**Defect formation energy and maximum shift of a host atom of point defects in crystals that contain antimony**

The table below lists defect formation energy and maximum shift of a host atom for 10 point defects in crystals that contain antimony, all calculated with r2SCAN+D3(BJ)-ATM in the unnamed code.

| crystal | crystal structure | defect | defect formation energy (eV) | max. shift of a host atom (Å) |
|---|---|---|---|---|
| SrZnSbF | P4/nmm | F vacancy, cell of 31 atoms | 6.601 | 0.08 |
| Mg2BiSb3O12 | Cmm2 | Mg vacancy (site 1 of 2), cell of 35 atoms | 10.845 | 0.09 |
| AlGaInSb3 | Imm2 | Ga-on-In antisite, cell of 30 atoms | −0.012 | 0.14 |
| Al3Ga3Sb5As | Cm | As-on-Sb antisite (site 3 of 5), cell of 24 atoms | −0.553 | 0.15 |
| Ga3InSb3As | Amm2 | Cu interstitial, cell of 33 atoms | 1.438 | 0.18 |
| GaIn5Sb2P4 | C222 | In vacancy (site 3 of 3), cell of 23 atoms | 3.745 | 0.23 |
| ScPd6Sb | P4/mmm | O interstitial, cell of 33 atoms | 0.130 | 0.33 |
| Ga4B2SbP5 | P3m1 | P-on-B antisite (site 2 of 2), cell of 36 atoms | 0.203 | 0.33 |
| Zn2BiSbO6 | R-3 | Zn vacancy, cell of 39 atoms | 4.861 | 0.33 |
| Ga3InSb4 | Amm2 | Sb vacancy (next to 4 Ga), cell of 31 atoms | 3.530 | 0.58 |

There's no obvious connection between maximum shift of a host atom and defect formation energy in these numbers. Of all entries, the Sb vacancy in Ga3InSb4 shows the largest maximum shift of a host atom, 0.58 Å, and the F vacancy in SrZnSbF the smallest, 0.08 Å. Defect energies are for the neutral state, taking the pure elements as the source and sink of atoms.